## Crystals that contain phosphorus: formation energy, density and volume per atom

For 18 crystals that contain phosphorus, the formation energy, density and volume per atom were calculated with PET-MAD-S 1.6. The calculations were run in UPET, and the results are collected in the table below. The mean atomic mass is not a calculated result. It follows directly from the chemical formula.

```json
[
  {"crystal": "GaBP2 (Cm)", "formation energy (eV/atom)": -0.3568, "mean atomic mass (u)": 36, "density (g/cm³)": 3.825, "volume per atom (Å³)": 15.5},
  {"crystal": "K4AgAuP2 (Cm)", "formation energy (eV/atom)": -0.5373, "mean atomic mass (u)": 65, "density (g/cm³)": 3.901, "volume per atom (Å³)": 27.8},
  {"crystal": "GaInSbP (I2_12_12_1)", "formation energy (eV/atom)": -0.2824, "mean atomic mass (u)": 84, "density (g/cm³)": 5.193, "volume per atom (Å³)": 27.0},
  {"crystal": "B2SbP3 (P3m1)", "formation energy (eV/atom)": -0.0672, "mean atomic mass (u)": 39, "density (g/cm³)": 4.081, "volume per atom (Å³)": 16.0},
  {"crystal": "Ga5AsP4 (I-4m2)", "formation energy (eV/atom)": -0.5005, "mean atomic mass (u)": 55, "density (g/cm³)": 4.388, "volume per atom (Å³)": 20.7},
  {"crystal": "Nb4AsP3 (Cc)", "formation energy (eV/atom)": -1.0226, "mean atomic mass (u)": 67, "density (g/cm³)": 6.836, "volume per atom (Å³)": 16.4},
  {"crystal": "Ga2SbAsP2 (Imm2)", "formation energy (eV/atom)": -0.0471, "mean atomic mass (u)": 66, "density (g/cm³)": 4.539, "volume per atom (Å³)": 24.3},
  {"crystal": "BaGe2P2 (I4/mmm)", "formation energy (eV/atom)": -0.3183, "mean atomic mass (u)": 69, "density (g/cm³)": 4.782, "volume per atom (Å³)": 23.9},
  {"crystal": "Ga4AsPN2 (I-42m)", "formation energy (eV/atom)": -0.2813, "mean atomic mass (u)": 52, "density (g/cm³)": 5.366, "volume per atom (Å³)": 16.0},
  {"crystal": "SrPd2AsP (I4mm)", "formation energy (eV/atom)": -0.8717, "mean atomic mass (u)": 81, "density (g/cm³)": 7.176, "volume per atom (Å³)": 18.8},
  {"crystal": "Ti2P4Te (P-6m2)", "formation energy (eV/atom)": -0.0069, "mean atomic mass (u)": 50, "density (g/cm³)": 3.365, "volume per atom (Å³)": 24.5},
  {"crystal": "AlGa5As3PN2 (Pm)", "formation energy (eV/atom)": -0.2932, "mean atomic mass (u)": 55, "density (g/cm³)": 5.031, "volume per atom (Å³)": 18.1},
  {"crystal": "AlIn3As3P (P3m1)", "formation energy (eV/atom)": -0.4200, "mean atomic mass (u)": 78, "density (g/cm³)": 4.949, "volume per atom (Å³)": 26.3},
  {"crystal": "Ga5As3P2 (Imm2)", "formation energy (eV/atom)": -0.4678, "mean atomic mass (u)": 64, "density (g/cm³)": 4.853, "volume per atom (Å³)": 21.7},
  {"crystal": "Al12SbAs9P2 (Pm)", "formation energy (eV/atom)": -0.5895, "mean atomic mass (u)": 49, "density (g/cm³)": 3.553, "volume per atom (Å³)": 23.0},
  {"crystal": "Al3In2As2P3 (R3m)", "formation energy (eV/atom)": -0.5414, "mean atomic mass (u)": 55, "density (g/cm³)": 3.908, "volume per atom (Å³)": 23.5},
  {"crystal": "Al6SbAs3P2 (Cm)", "formation energy (eV/atom)": -0.5568, "mean atomic mass (u)": 48, "density (g/cm³)": 3.411, "volume per atom (Å³)": 23.1},
  {"crystal": "Ga5SbAs2P2 (Imm2)", "formation energy (eV/atom)": -0.4002, "mean atomic mass (u)": 68, "density (g/cm³)": 4.958, "volume per atom (Å³)": 22.8}
]
```

The density ranges from 3.365 g/cm³ for Ti2P4Te to 7.176 g/cm³ for SrPd2AsP. A higher density usually goes together with a higher mean atomic mass in this table. The tendency does not hold for Ga4AsPN2 and Ga2SbAsP2. Of the two, Ga4AsPN2 has the higher density, at 5.366 g/cm³ compared with 4.539 g/cm³. Its mean atomic mass, however, is lower: 52 u compared with 66 u. The density of Ga2SbAsP2 is lower than that of Ga4AsPN2 despite its heavier atoms. The explanation lies in the volume per atom. For Ga2SbAsP2 it is 24.3 Å³, and for Ga4AsPN2 it is 16.0 Å³. Density is the mean atomic mass divided by this volume, so the larger volume of Ga2SbAsP2 accounts for the difference. AlGa5As3PN2 and BaGe2P2 form a second exception. AlGa5As3PN2 has the higher density of the two, at 5.031 g/cm³ against 4.782 g/cm³. Its mean atomic mass, however, is lower than that of BaGe2P2, at 55 u against 69 u. The heavier atoms of BaGe2P2 would, taken alone, make it denser than AlGa5As3PN2. Its atoms, however, take up more room. The volume per atom is 23.9 Å³ for BaGe2P2 and 18.1 Å³ for AlGa5As3PN2. Since density is mean atomic mass over volume per atom, this difference decides the outcome.